# Overview of crystals that contain nitrogen with calculated minimum direct gap, mean nearest-neighbour distance and formation energy

The table lists the minimum direct gap, mean nearest-neighbour distance and formation energy of 7 crystals that contain nitrogen, calculated with BEEF-vdW in VASP. Unlike the other columns, the mean atomic mass requires no calculation beyond the formula.

```
crystal    structure  minimum direct gap (eV)  mean nearest-neighbour distance (Å)  formation energy (eV/atom)  mean atomic mass (u)
La2TaN3O        Immm                      0.5                                2.157                      -1.787                  73.8
Y2TaN3O         Immm                      0.4                                2.074                      -1.709                  59.5
Lu2TaN3O        Immm                      0.4                                2.055                      -1.584                  84.1
Sc2TaN3O        Immm                      0.3                                1.955                      -1.473                  47.0
Si3N4         P6_3/m                      4.7                                1.741                      -1.074                  20.0
ZnBeGe2N4        I-4                      2.3                                1.861                      -0.332                  34.5
MgZn3C4N8       R-3m                      2.5                                1.478                      -0.191                  23.8
```

A higher formation energy tends to go with a smaller mean nearest-neighbour distance in this table. ZnBeGe2N4 departs from this tendency: its formation energy is higher than that of Si3N4 (-0.332 eV/atom against -1.074 eV/atom), yet its mean nearest-neighbour distance is larger (1.861 Å against 1.741 Å). With only one element exchanged down its group, the mean nearest-neighbour distance grows step by step: Sc2TaN3O 1.955 Å, Y2TaN3O 2.074 Å, La2TaN3O 2.157 Å.